# Computed volume per atom and elastic constant C11 of crystals of space group Pm-3m

Calculations with MACE-MPA-0 in MACE 0.3.16 were carried out for 8 crystals of space group Pm-3m. The table lists the resulting volume per atom and elastic constant C11.

<table>
<tr><th>crystal</th><th>volume per atom (Å³)</th><th>C11 (GPa)</th></tr>
<tr><td>ScSi4Sn3</td><td>21.90</td><td>138</td></tr>
<tr><td>Nb15Al</td><td>18.08</td><td>235</td></tr>
<tr><td>Fe4P</td><td>13.65</td><td>358</td></tr>
<tr><td>ZrV3N4</td><td>9.73</td><td>419</td></tr>
<tr><td>Zr3TaC4</td><td>12.59</td><td>600</td></tr>
<tr><td>Ti4C3N</td><td>10.02</td><td>611</td></tr>
<tr><td>Hf3TaC4</td><td>12.16</td><td>634</td></tr>
<tr><td>Ti3TaC4</td><td>10.43</td><td>650</td></tr>
</table>

The highest elastic constant C11 in the table belonged to Ti3TaC4, at 650 GPa, and the lowest to ScSi4Sn3, at 138 GPa. In most cases, the crystals with the larger volume per atom showed the lower elastic constant C11. Against the tendency, Hf3TaC4 shows a larger volume per atom than ZrV3N4 (12.16 Å³ vs. 9.73 Å³), while its elastic constant C11 is higher (634 GPa vs. 419 GPa). Averaged over the 4 crystals that contain carbon, the elastic constant C11 was 624 GPa. For the rest it was 288 GPa. The elastic constant C11 showed no steady direction down the group: Ti3TaC4 650 GPa, Zr3TaC4 600 GPa, Hf3TaC4 634 GPa.